### Table of minimum direct gap and minimum optical phonon frequency for crystals of space group C2/m

This table collects calculated minimum direct gap and minimum optical phonon frequency for 9 crystals of space group C2/m. All values come from PBEsol calculations carried out in the unnamed plane-wave code.

```
crystal    minimum direct gap (eV)  min. optical phonon at Γ (cm⁻¹)
ThTi2O6                        3.3                           107.93
Si                             0.4                            71.54
Y2ScCu3O6                      2.5                            33.02
LaMg2TaO6                      3.2                          -118.11
Ce3ZrO8                        2.0                            53.25
ScGaO3                         3.5                            90.04
K2WO4                          4.8                            27.86
AgNbO3                         1.3                           -62.15
CsCu3S2                        0.6                            29.44
```

Of the crystals listed, ThTi2O6 has the highest minimum optical phonon frequency, at 107.93 cm⁻¹, and LaMg2TaO6 the lowest, at -118.11 cm⁻¹. The values give no sign of a systematic link between the minimum direct gap and the minimum optical phonon frequency. Imaginary frequencies appear in the phonon table as negative values. Any such value means that the structure is unstable in its present form.